Surface energy and work function of films with (001) faces that contain ruthenium

Here you will find 8 films with (001) faces that contain ruthenium, each with its surface energy and work function as calculated in the unnamed plane-wave code at the r2SCAN level.

```
crystal        crystal structure    film  surface energy (J/m²)  work function (eV)
RuS2(001)                   Pnnm   3.6 Å                  1.081               5.483
RuP3(001)                    P-1  10.9 Å                  1.875               5.222
NiRuGe2(001)                P2_1   4.7 Å                  1.113               4.739
CaRu4Sn6(001)              I-42m  14.7 Å                  1.475               4.655
RuSi(001)                  P2_13  16.6 Å                  2.283               4.653
Al2Ru(001)                  Fddd  11.0 Å                  2.074               4.529
RuO2(001)                 rutile  15.5 Å                  1.995               4.425
ThRu2B2(001)                Fddd   5.0 Å                  2.221               3.132
```

The work function ranges from 3.132 eV for ThRu2B2(001) up to 5.483 eV for RuS2(001). The surface energy mostly falls as the work function rises. RuSi(001) does not fit this tendency. Its work function is larger than that of RuO2(001) (4.653 eV against 4.425 eV), yet its surface energy is higher (2.283 J/m² against 1.995 J/m²). Although the work function is almost the same for CaRu4Sn6(001) and RuSi(001), at 4.655 eV and 4.653 eV, the surface energy differs clearly: 1.475 J/m² against 2.283 J/m².